Point defects in crystals that contain silver: maximum shift of a host atom, defect formation energy and maximum atomic spin moment

The table below lists the maximum shift of a host atom, defect formation energy and maximum atomic spin moment of 16 point defects in crystals that contain silver, all calculated with PBEsol in the unnamed plane-wave code.

| crystal | crystal structure | defect | max. shift of a host atom (Å) | defect formation energy (eV) | max. spin moment of an atom (μB) |
|---|---|---|---|---|---|
| Fe3Ag | Cu3Au type | Fe-on-Ag antisite, cell of 32 atoms | 0.0 | 0.8 | 2.589 |
| CoCu2Ag | Pmm2 | Co-on-Cu antisite (site 1 of 2), cell of 32 atoms | 0.1 | 0.3 | 1.694 |
| Al2CoAg | P4/mmm | Co-on-Ag antisite, cell of 32 atoms | 0.1 | −0.1 | 0.716 |
| AgMo2BiO8 | I-4 | Cu interstitial, cell of 25 atoms | 0.1 | 2.4 | 0.114 |
| RbKAlAgF6 | F-43m | K vacancy, cell of 39 atoms | 0.1 | 4.6 | 0.176 |
| CoAg | R-3m | Co-on-Ag antisite, cell of 32 atoms | 0.1 | 0.8 | 1.793 |
| Na3Ag2Cl5 | Immm | Ag vacancy, cell of 29 atoms | 0.3 | 0.5 | 0.122 |
| CrAg2O2 | P-3m1 | O vacancy, cell of 34 atoms | 0.5 | 4.3 | 2.295 |
| AgHgAsS3 | Cc | Ag vacancy, cell of 35 atoms | 0.6 | 1.0 | 0.166 |
| Cs2YAgBr6 | Fm-3m | Cs interstitial, cell of 31 atoms | 0.7 | 1.6 | 0.114 |
| AlGaAg2S4 | I-4 | Ag-on-S antisite, cell of 32 atoms | 0.7 | 3.6 | 0.084 |
| CeYAg2Se4 | C2/m | Ag vacancy, cell of 31 atoms | 0.7 | −0.8 | 0.782 |
| Cr4InAgSe8 | F-43m | Se vacancy (next to 3 Cr and 1 In), cell of 27 atoms | 0.8 | 2.2 | 2.843 |
| Ti3Ag2P6TeO24 | R3 | P vacancy (site 2 of 2), cell of 35 atoms | 0.9 | 12.5 | 0.325 |
| ScV2AgO7 | C2 | O vacancy (site 3 of 4), cell of 32 atoms | 1.0 | 4.4 | 0.584 |
| TaCr3Ag2S8 | R-3m | S vacancy (next to 1 Ag and 3 Cr), cell of 27 atoms | 1.7 | 2.3 | 2.736 |

The Se vacancy in Cr4InAgSe8 has the largest maximum atomic spin moment in the table at 2.843 μB, and the Ag-on-S antisite in AlGaAg2S4 the smallest at 0.084 μB. There is no clear trend linking maximum atomic spin moment to defect formation energy among these crystals. 3 of the crystals contain chromium. Their maximum atomic spin moment averages 2.625 μB, while the others come to 0.712 μB. Defect energies are given for neutral defects, with atoms exchanged with the pure elements.